## Computed defect formation energy and outward shift of the neighbours across point defects in crystals that contain aluminium

Below are 11 point defects in crystals that contain aluminium with their defect formation energy and outward shift of the neighbours. All values were calculated in UPET at the PET-OMat-S level.

| crystal | crystal structure | defect | defect formation energy (eV) | mean outward shift of neighbours (Å) |
|---|---|---|---|---|
| TaNb3Al4O16 | Immm | Al vacancy (site 1 of 2), cell of 23 atoms | 11.548 | 0.233 |
| GaAlP2 | Cm | P vacancy (site 2 of 4), cell of 31 atoms | 3.462 | -0.129 |
| Sc2AlIn2N5 | R3m | In vacancy (site 2 of 2), cell of 39 atoms | 3.711 | 0.098 |
| Al6PN5 | Cm | Al vacancy (site 2 of 6), cell of 35 atoms | 1.702 | 0.214 |
| AlInP2 | R3m | P vacancy (next to 3 Al and 1 In), cell of 27 atoms | 3.284 | 0.018 |
| AlInTeC | R3m | Te vacancy, cell of 27 atoms | -1.079 | -0.169 |
| Al2Ga3P5 | R3m | Ga-on-Al antisite (site 1 of 2), cell of 30 atoms | 0.419 | 0.006 |
| Al4Ga3As7 | R3m | As vacancy (site 7 of 7), cell of 41 atoms | 3.703 | -0.207 |
| Ti2AlGa | Cmmm | Ga vacancy, +0.75% biaxial strain in the (100) plane, cell of 31 atoms | 2.501 | -0.011 |
| Al4GaInSb6 | P3m1 | In-on-Sb antisite (site 1 of 6), cell of 36 atoms | 1.917 | 0.013 |
| AlMo3 | Pm-3n | Al vacancy, cell of 31 atoms | 3.583 | -0.038 |

Of all entries, the Al vacancy in TaNb3Al4O16 shows the highest defect formation energy (11.548 eV) and the Te vacancy in AlInTeC the lowest (-1.079 eV). Between the defect formation energy and the outward shift of the neighbours there is no clear connection in this set.

Neutral defects only, with energies taken relative to the pure elements as the source and sink of atoms.